### Results for crystals of three elements, minimum direct gaps

With PBEsol in Quantum ESPRESSO 7.5, the minimum direct gaps were calculated for 17 crystals of three elements. The results are listed in the table. Relaxation of the structures was done beforehand, with PBE. The mean atomic mass was not calculated here. It is given by the chemical formula alone.

```
crystal,minimum direct gap (eV),mean atomic mass (u)
H4NF (P6_3mc),6.3,6.17
LiNbO3 (R3c),3.5,29.57
SrMgH4 (Cmc2_1),3.1,19.33
Mg2TiO4 (Imma),2.7,22.92
Li7AgO4 (R-3m),2.6,18.37
Mg6Se5S (P3m1),2.5,47.73
HfTiO4 (I-4m2),2.5,48.39
TaNO (P2_1/c),2.1,70.32
RbIO4 (F-43m),2.0,46.06
ZrSnO4 (Cmmm),1.9,45.66
ScInN2 (Pmmn),1.8,46.95
WSnO5 (Pmm2),1.4,54.65
TiSiC2 (P6_3mc),1.0,24.99
Cu2IBr (Pmc2_1),0.6,83.47
ZnCd2Te3 (P6_3mc),0.5,112.17
Cd3Te2Se (Imm2),0.3,111.90
GaIn3P4 (R3m),0.3,67.26
```

Averaged over the 3 crystals that contain nitrogen, the minimum direct gap is 3.4 eV. Averaged over the others, it is 1.8 eV. When the crystals are compared, a larger minimum direct gap is usually matched by a lower mean atomic mass. Against this tendency, the mean atomic mass of HfTiO4 (48.39 u) is higher than that of TiSiC2 (24.99 u), although HfTiO4 has a larger minimum direct gap (2.5 eV against 1.0 eV).